### Elastic constant C11, heat capacity at 300 K and minimum direct gap across crystals of two elements

Here are 8 crystals of two elements, each with its elastic constant C11, heat capacity at 300 K and minimum direct gap. The numbers come from calculations with LDA, run in VASP.

| crystal | structure | C11 (GPa) | isobaric heat capacity at 300 K (J/(K·mol of atoms)) | minimum direct gap (eV) |
|---|---|---|---|---|
| LiI | rock salt | 49 | 25.59 | 4.5 |
| BaCl2 | fluorite | 63 | 24.71 | 5.3 |
| SrCl2 | fluorite | 81 | 24.60 | 5.1 |
| CaCl2 | fluorite | 106 | 24.52 | 4.5 |
| HgF2 | fluorite | 171 | 23.62 | 0.7 |
| CdF2 | fluorite | 205 | 22.68 | 3.4 |
| Be5Pt | F-43m | 429 | 16.93 | 0.8 |
| BaH2 | fluorite | 53 | 15.10 | 1.4 |

As a rule, the minimum direct gap is larger where the heat capacity at 300 K is higher. Compare HgF2 with BaH2. The heat capacity at 300 K is 23.62 J/(K·mol of atoms) for HgF2 and 15.10 J/(K·mol of atoms) for BaH2. The minimum direct gap is 0.7 eV for HgF2 and 1.4 eV for BaH2. So HgF2 has the higher heat capacity at 300 K but the smaller minimum direct gap. The heat capacity at 300 K is highest for LiI (25.59 J/(K·mol of atoms)) and lowest for BaH2 (15.10 J/(K·mol of atoms)).